### Table of minimum optical phonon frequency and Young's modulus for crystals of three elements

For 8 crystals of three elements, the minimum optical phonon frequency and Young's modulus were calculated with SevenNet-0 using SevenNet 0.13.0, and the results are collected below.

| crystal | structure | min. optical phonon at Γ (cm⁻¹) | Young's modulus (GPa) |
|---|---|---|---|
| NaLiHg | P-6m2 | -43.1 | 16.1 |
| Ba3SeO2 | P-3m1 | 45.1 | 60.2 |
| MnCdS2 | I-42d | 64.7 | 42.5 |
| SnSiO4 | F-43m | -115.2 | 66.1 |
| Al6PN5 | Cm | 129.4 | 178.6 |
| Ni2SeS | P3m1 | 48.7 | 29.4 |
| AlIn3O6 | R3 | 123.3 | 169.8 |
| HfMnCo | Imma | 71.4 | 106.6 |

Of all the crystals listed, Al6PN5 comes out with the highest minimum optical phonon frequency (129.4 cm⁻¹), while SnSiO4 has the lowest (-115.2 cm⁻¹). Crystals with a higher minimum optical phonon frequency mostly have a higher Young's modulus as well. It does not hold for Ni2SeS and SnSiO4. Here the crystal with the higher minimum optical phonon frequency, Ni2SeS (48.7 cm⁻¹ against -115.2 cm⁻¹), is also the one whose Young's modulus is lower (29.4 GPa against 66.1 GPa).

In this table, a negative frequency stands for an imaginary one. An imaginary frequency means the structure is not stable in this form.